# A comparison of maximum zone-centre phonon frequency without LO shift, elastic constant C44, Young's modulus and elastic constant C33 for crystals that contain zirconium

This table gives calculated values of the maximum zone-centre phonon frequency without LO shift, elastic constant C44, Young's modulus and elastic constant C33 for 17 crystals that contain zirconium, with every calculation done in UPET 0.3.1 at the PET-OMat-S level. These calculations cannot tell whether every one of these crystals can be produced, and some of them are known only as hypothetical structures.

| crystal | max. phonon at Γ, no LO shift (cm⁻¹) | C44 (GPa) | Young's modulus (GPa) | C33 (GPa) |
|---|---|---|---|---|
| BaSc2Zr (P-6m2) | 189.7 | 4.73 | 30.99 | 61.75 |
| Li5Zr2 (R-3m) | 411.3 | 12.08 | 32.51 | 58.64 |
| ZrWSiN (R3m) | 501.4 | 21.65 | 52.92 | 224.23 |
| Mg2ZrVS6 (R3) | 346.4 | 24.55 | 72.37 | 106.67 |
| ZrTaSiC (R3m) | 619.1 | 12.75 | 97.21 | 267.99 |
| Zr3Hf2In (P-6m2) | 181.2 | 40.46 | 112.14 | 179.79 |
| ZrTiCrC (P-6m2) | 541.8 | 40.60 | 147.10 | 204.44 |
| Zr6SiSnB (P-6) | 480.4 | 72.32 | 148.40 | 171.21 |
| ZrPtRuSi2 (I-4m2) | 532.4 | 69.17 | 221.77 | 331.67 |
| BaZrGa2O6 (P4/mmm) | 758.4 | 90.80 | 225.20 | 274.70 |
| ZrTiTaN3 (P3m1) | 538.0 | 171.43 | 323.64 | 395.11 |
| ZrHfCrN3 (I4mm) | 664.8 | 99.29 | 324.82 | 399.91 |
| ZrMoN2 (P-6) | 647.2 | 137.02 | 332.04 | 513.14 |
| Zr5CN4 (R-3m) | 569.7 | 153.76 | 342.79 | 381.66 |
| Zr2Hf2CN3 (R3m) | 595.5 | 160.15 | 358.99 | 394.88 |
| Zr2Nb2MoC5 (R-3m) | 628.0 | 183.79 | 391.67 | 437.91 |
| ZrTaNbVC4 (R3m) | 660.8 | 195.23 | 420.76 | 449.00 |

At 758.4 cm⁻¹, the maximum zone-centre phonon frequency without LO shift of BaZrGa2O6 is the highest in the table, whereas Zr3Hf2In has the lowest maximum zone-centre phonon frequency without LO shift, with 181.2 cm⁻¹. Crystals with a higher maximum zone-centre phonon frequency without LO shift tend to have a higher elastic constant C33 as well, although this is a general tendency and not a strict rule. ZrTaSiC does not follow this trend, however: its maximum zone-centre phonon frequency without LO shift is higher than that of ZrTiTaN3 (619.1 cm⁻¹ against 538.0 cm⁻¹), yet its elastic constant C33, 267.99 GPa, is lower than the 395.11 GPa of ZrTiTaN3. This is not the only exception, as the values for BaZrGa2O6 and Zr2Nb2MoC5 show too: at 758.4 cm⁻¹, the maximum zone-centre phonon frequency without LO shift of BaZrGa2O6 is higher than the 628.0 cm⁻¹ of Zr2Nb2MoC5, but the elastic constant C33 of BaZrGa2O6, 274.70 GPa, is lower than the 437.91 GPa of Zr2Nb2MoC5. Although the maximum zone-centre phonon frequency without LO shift of ZrTiCrC (541.8 cm⁻¹) is almost equal to that of ZrTiTaN3 (538.0 cm⁻¹), the two crystals differ clearly in elastic constant C33, with 204.44 GPa and 395.11 GPa.